# Table of density, volume per atom and lattice parameter c for crystals of space group P6_3/mcm

The following table gives calculated density, volume per atom and lattice parameter c for 6 crystals of space group P6_3/mcm. The calculations used PBE+D3(BJ) as implemented in VASP.

| crystal | density (g/cm³) | volume per atom (Å³) | c (Å) |
|---|---|---|---|
| TiCl3 | 2.743 | 23.34 | 5.6441 |
| HfCl3 | 4.623 | 25.58 | 5.9144 |
| ZrCl3 | 3.146 | 26.07 | 6.0075 |
| TiBr3 | 4.358 | 27.39 | 5.8937 |
| MoBr3 | 4.979 | 27.99 | 5.9625 |
| ZrBr3 | 4.552 | 30.18 | 6.1768 |

The volume per atom is largest for ZrBr3, with 30.18 Å³, and smallest for TiCl3, with 23.34 Å³. On the whole, the lattice parameter c increases with the volume per atom, though the trend admits exceptions. One departure from the trend concerns TiBr3 and HfCl3. The volume per atom is 27.39 Å³ for TiBr3 and 25.58 Å³ for HfCl3, while the lattice parameter c is 5.8937 Å and 5.9144 Å respectively, so the lattice parameter c of TiBr3 is smaller. Moving down the group in the series TiCl3 23.34 Å³, ZrCl3 26.07 Å³, HfCl3 25.58 Å³ alters the volume per atom without a consistent rise or fall. The 3 crystals that contain chlorine have a mean volume per atom of 25.00 Å³. For the others, the mean is 28.52 Å³.